Density and volume per atom of crystals of space group Pmm2

The table below lists the density and volume per atom of 10 crystals of space group Pmm2, calculated with r2SCAN+D3(BJ)-ATM in the unnamed code. The mean atomic mass is not a calculated quantity but follows directly from the chemical formula.

| crystal | mean atomic mass (u) | density (g/cm³) | volume per atom (Å³) |
|---|---|---|---|
| CuIrW2 | 156 | 18.122 | 14.28 |
| TaWMo2N4 | 77 | 12.431 | 10.23 |
| TaWMo2As4 | 107 | 10.905 | 16.30 |
| TaWMo2P4 | 85 | 9.654 | 14.63 |
| ReW3S8 | 83 | 7.584 | 18.14 |
| W2MoSnS8 | 70 | 5.984 | 19.40 |
| ZnSn3O4 | 61 | 5.867 | 17.18 |
| Sr2TiSnO6 | 44 | 5.755 | 12.63 |
| GaIn3Sb3P | 101 | 5.483 | 30.68 |
| AlInAsP | 62 | 4.298 | 23.92 |

The largest volume per atom in the table is that of GaIn3Sb3P, at 30.68 Å³, whereas TaWMo2N4, at 10.23 Å³, has the smallest. For most of the crystals, a larger volume per atom goes together with a lower density. Not all crystals follow this pattern. The volume per atom is larger for TaWMo2As4 (16.30 Å³) than for Sr2TiSnO6 (12.63 Å³), whereas the density of TaWMo2As4 (10.905 g/cm³) is higher than that of Sr2TiSnO6 (5.755 g/cm³). The atoms of TaWMo2As4 are heavier on average than those of Sr2TiSnO6 (107 u against 44 u). This is the whole reason why TaWMo2As4 is the denser of the two despite its larger volume per atom, since density is the mean atomic mass divided by the volume per atom. Along the series TaWMo2N4 10.23 Å³, TaWMo2P4 14.63 Å³, TaWMo2As4 16.30 Å³, in which a single element is replaced by its heavier congener, the volume per atom rises monotonically. The 3 crystals that contain phosphorus have a mean volume per atom of 23.08 Å³, compared with 15.45 Å³ for the remainder.